## Films that contain tungsten and their mean nearest-neighbour distance and surface energy

Below you'll find 11 films that contain tungsten with their mean nearest-neighbour distance and surface energy. These are calculated values. The method was PET-MAD-S 1.6, run in UPET 0.3.1.

| crystal | crystal structure | film | mean nearest-neighbour distance (Å) | surface energy (J/m²) |
|---|---|---|---|---|
| W2B(101) | I4/mcm | 9.0 Å | 2.340 | 3.53 |
| TiW5(010) | Cmmm | 13.5 Å | 2.696 | 3.49 |
| WMoC(001) | P2_12_12 | 6.0 Å | 2.070 | 3.40 |
| W2Mo5(0001) | R-3m | 12.7 Å | 2.625 | 3.33 |
| TiW4(010) | Fmmm | 6.7 Å | 2.695 | 3.27 |
| Nb2WMo2(0001) | R-3m | 9.2 Å | 2.635 | 3.24 |
| NbWMo2(010) | Cmm2 | 4.5 Å | 2.584 | 2.81 |
| TiW(001) | P2_1/m | 20.5 Å | 2.665 | 2.71 |
| W2MoSi5Ge(010) | Fmm2 | 6.8 Å | 2.542 | 2.36 |
| Nb2RuWN3(100) | Imm2 | 4.2 Å | 2.044 | 1.57 |
| WPb2(0001) | P6_222 | 10.1 Å | 2.862 | 0.48 |

For surface energy, W2B(101) is at the top with 3.53 J/m². WPb2(0001) is at the bottom with 0.48 J/m². In this set, the surface energy doesn't follow the mean nearest-neighbour distance in any clear direction. WMoC(001) and Nb2RuWN3(100) have nearly the same mean nearest-neighbour distance, 2.070 Å and 2.044 Å. Their surface energy differs clearly, 3.40 J/m² against 1.57 J/m².